Unnamed-code calculations with PBEsol provided the change in volume per atom, gap between filled and empty levels and distance to the site's neighbours of the 9 selenium-doped crystals in the table.

```
crystal     crystal structure                      defect  change in volume (%)  gap between filled and empty levels (eV)  mean distance to neighbours (Å)
ZnO                  wurtzite  Se-doped, cell of 36 atoms                   2.5                                     0.435                             2.25
ZnAl2O4                spinel  Se-doped, cell of 56 atoms                   2.0                                     0.000                             2.16
ZnSnO3                    R-3  Se-doped, cell of 40 atoms                   2.1                                     0.050                             2.46
Sr2Hf3O8                 C2/m  Se-doped, cell of 26 atoms                   3.6                                     3.387                             2.62
MgCu2SiS4              Pmn2_1  Se-doped, cell of 32 atoms                   1.0                                     1.640                             2.40
Ga2S3                    P6_1  Se-doped, cell of 30 atoms                   0.7                                     1.713                             2.43
Mg3BN3               P6_3/mmc  Se-doped, cell of 56 atoms                   3.8                                     0.000                             2.43
La3Au3Bi4               I-43d  Se-doped, cell of 40 atoms                  −0.5                                     0.000                             2.88
AlIn4As2P3                R3m  Se-doped, cell of 30 atoms                   2.0                                     0.000                             2.72
```

No clear relation between the distance to the site's neighbours and the change in volume per atom is apparent in the table. The mean distance to the site's neighbours is 2.29 Å for the 3 crystals that contain zinc and 2.58 Å for the rest.